# Computed electron affinity and ionisation energy of selected sheets that contain tellurium

Each row of the table is one of 8 sheets that contain tellurium. The columns give the electron affinity and ionisation energy. All entries were obtained with r2SCAN+rVV10 in VASP 6.6.1. The crystal structures had been relaxed with PBE+D3(BJ) before these calculations.

```
crystal                             form  electron affinity (eV)  ionisation energy (eV)
MnBi2Te4   parallel, Te over a deeper Te                     4.0                    4.71
MnBiSbTe4                       2 layers                     4.0                    4.53
BiSbTe3                     single layer                     4.2                    5.30
Sb2Te3                          3 layers                     4.3                    4.58
Sb2TeSe2                        3 layers                     4.6                    5.11
Sb2Te2Se                        2 layers                     4.6                    5.22
BiSbTeSe2                       2 layers                     4.7                    5.46
Sc2Te3                      single layer                     4.8                    5.53
```

No crystal in the table exceeds the ionisation energy of Sc2Te3, which is 5.53 eV. None falls below that of MnBiSbTe4, which is 4.53 eV. The electron affinity and the ionisation energy tend to rise together. This holds for most, though not necessarily all, entries. Sb2TeSe2 and BiSbTe3 go against this tendency. Sb2TeSe2 has the larger electron affinity, 4.6 eV against 4.2 eV. Yet its ionisation energy is lower, 5.11 eV against 5.30 eV.